Runs with LAK in VASP give the formation energy, mean nearest-neighbour distance and lattice parameter b of 6 crystals of space group Amm2 that contain sulfur shown below.

```
crystal    formation energy (eV/atom)  mean nearest-neighbour distance (Å)  b (Å)
K5PS4Cl2                       -1.542                                2.653  10.52
Li5PS4Cl2                      -1.473                                2.222  10.44
CdHg3SeS3                      -0.268                                2.617   8.62
Mg3CdSeS3                      -1.441                                2.493   8.24
Zn3CdSeS3                      -0.979                                2.421   8.04
Be3CdSeS3                      -0.887                                2.228   7.54
```

Of all entries, K5PS4Cl2 has the largest lattice parameter b, 10.52 Å, and Be3CdSeS3 the smallest, 7.54 Å. Across the table, formation energies and lattice parameters b mostly move in opposite directions. Compare CdHg3SeS3 with Zn3CdSeS3: the formation energy of CdHg3SeS3 is higher at -0.268 eV/atom (against -0.979 eV/atom), but its lattice parameter b of 8.62 Å is larger than the 8.04 Å of Zn3CdSeS3.